Below are 10 films with (110) faces that contain selenium with their mean nearest-neighbour distance and surface energy. All values were calculated with PET-OMat-S using UPET 0.3.1.

```
crystal,crystal structure,film,mean nearest-neighbour distance (Å),surface energy (J/m²)
GeSnSe2(110),Cmc2_1,12.5 Å,2.65,0.18
InSe(110),rock salt,4.2 Å,2.79,0.23
CdSe(110),zinc blende,10.8 Å,2.64,0.27
ZnSe(110),zinc blende,12.0 Å,2.44,0.31
AlCuSe2(110),I-42d,5.9 Å,2.37,0.32
GaCuSe2(110),I-42d,7.9 Å,2.39,0.33
SiSe2(110),I-42d,12.1 Å,2.26,0.44
SrSe(110),rock salt,11.0 Å,3.07,0.71
LuSe(110),rock salt,4.0 Å,2.73,0.74
Ti5Te2Se2(110),C2/m,13.4 Å,2.61,1.09
```

At 3.07 Å, the mean nearest-neighbour distance of SrSe(110) is the largest mean nearest-neighbour distance here. The smallest mean nearest-neighbour distance is that of SiSe2(110), at 2.26 Å. Knowing the mean nearest-neighbour distance of a crystal here doesn't tell you much about its surface energy. CdSe(110) and Ti5Te2Se2(110) nearly match in mean nearest-neighbour distance (2.64 Å and 2.61 Å), while their values of surface energy, 0.27 J/m² and 1.09 J/m², are clearly apart.